Calculated mean nearest-neighbour distance, formation energy and density for crystals of three elements

The values in the following table are the mean nearest-neighbour distance, formation energy and density of 10 crystals of three elements. I obtained them from PET-OMat-S calculations carried out in UPET. Mean atomic masses are taken from the formula of each crystal. They are not calculated results.

```
crystal   structure  mean nearest-neighbour distance (Å)  mean atomic mass (u)  formation energy (eV/atom)  density (g/cm³)
Li2SiN2      I4/mmm                                 1.80                  14.0                      -0.430             1.64
HfTi7Si8         Pm                                 2.50                  46.1                      -0.767             5.02
TiTaN2          P-6                                 2.06                  64.2                      -1.351             9.63
Nb2VSn         Ama2                                 2.65                  88.9                      -0.103             8.27
In5As4P         I-4                                 2.63                  90.5                      -0.231             5.18
CoPt3Si4         Pm                                 2.37                  94.6                      -0.644            10.92
MnRh2Sn     Heusler                                 2.72                  94.9                      -0.425            10.12
Gd2SiGe        Amm2                                 2.81                 103.8                      -0.802             7.44
LiSnPb2     Heusler                                 3.30                 135.0                      -0.107             8.11
Eu2CdHg     Heusler                                 3.39                 154.2                      -0.479             8.53
```

Of the crystals listed, Eu2CdHg has the largest mean nearest-neighbour distance, 3.39 Å, and Li2SiN2 the smallest, 1.80 Å. A higher mean atomic mass mostly goes with a larger mean nearest-neighbour distance in this table. The mean nearest-neighbour distance of CoPt3Si4 is smaller than that of Nb2VSn (2.37 Å against 2.65 Å), even though CoPt3Si4 has the higher mean atomic mass (94.6 u against 88.9 u).